This table collects 10 crystals of space group C2/m together with their volume per atom, transverse speed of sound and Young's modulus. The values come from calculations with SevenNet-0, run in SevenNet 0.13.0.

```
crystal,volume per atom (Å³),transverse speed of sound (km/s),Young's modulus (GPa)
Zr2Hf2NbN5,11.842,3.110,257.54
ZrHfSi4,16.645,3.077,158.73
HfTi2WO8,11.687,2.905,159.60
LuFeAg2O4,14.352,2.089,88.53
HfZn3AlGa2,18.344,2.064,79.26
SnPb2O6,13.608,2.058,93.88
Zn6Te5Se,23.238,1.638,47.92
TaW6,16.444,1.392,103.38
GaInSb2,26.269,1.390,35.29
In2Pd3Bi2,22.594,1.209,41.90
```

There is a tendency here: a higher transverse speed of sound usually goes along with a higher Young's modulus. Here is one case that does not fit: the transverse speed of sound is 2.064 km/s for HfZn3AlGa2 and 1.392 km/s for TaW6, while the Young's modulus is 79.26 GPa for HfZn3AlGa2 and 103.38 GPa for TaW6, so HfZn3AlGa2 has the lower Young's modulus of the two. Of all the crystals in the table, Zr2Hf2NbN5 has the highest transverse speed of sound, 3.110 km/s, and In2Pd3Bi2 has the lowest, 1.209 km/s.